Crystals of three elements: maximum zone-centre phonon frequency without LO shift, minimum optical phonon frequency and volume per atom

Listed below are 14 crystals of three elements with their maximum zone-centre phonon frequency without LO shift, minimum optical phonon frequency and volume per atom, as obtained from PBE calculations in the unnamed plane-wave code.

```
crystal	max. phonon at Γ, no LO shift (cm⁻¹)	min. optical phonon at Γ (cm⁻¹)	volume per atom (Å³)
MgCdS2 (P3m1)	314	64.04	24.555
In5BiSb4 (I-4m2)	168	26.06	37.229
Y6AlN7 (C2/m)	565	-289.06	14.023
Zn3CdO4 (P3m1)	535	46.37	13.361
ZnCd4Se5 (Imm2)	197	35.17	28.393
Ga3As2P (Cm)	339	65.38	22.700
CsSnBr3 (cubic perovskite)	40	-34.63	41.290
Ca3PbF8 (P4/mmm)	407	58.80	14.930
SnSeO5 (Pnma)	960	-189.38	16.971
Ni2WSb (Heusler)	156	108.43	14.539
Ti4SeS7 (R3m)	370	38.42	20.160
MoTeS (F-43m)	418	78.65	22.934
Si3PbC4 (P3m1)	878	90.56	12.326
ZrHfS4 (P-4m2)	367	-67.96	20.700
```

At the upper end of the range of volume per atom lies CsSnBr3 with 41.290 Å³. At the lower end lies Si3PbC4 with 12.326 Å³. Crystals with a larger volume per atom tend to have a lower maximum zone-centre phonon frequency without LO shift. An exception to this tendency is MoTeS: its volume per atom is larger than that of Ni2WSb (22.934 Å³ against 14.539 Å³), yet its maximum zone-centre phonon frequency without LO shift is higher (418 cm⁻¹ against 156 cm⁻¹). An additional exception is observed when SnSeO5 is compared with Zn3CdO4. The volume per atom of SnSeO5 is larger (16.971 Å³ against 13.361 Å³), whereas its maximum zone-centre phonon frequency without LO shift (960 cm⁻¹) is higher than that of Zn3CdO4 (535 cm⁻¹). It is usually found that PBE gives slightly larger volumes than measured, and therefore slightly lower densities. Negative frequencies in the table above stand for imaginary phonon frequencies, and their presence means that the structure is not stable in the form considered.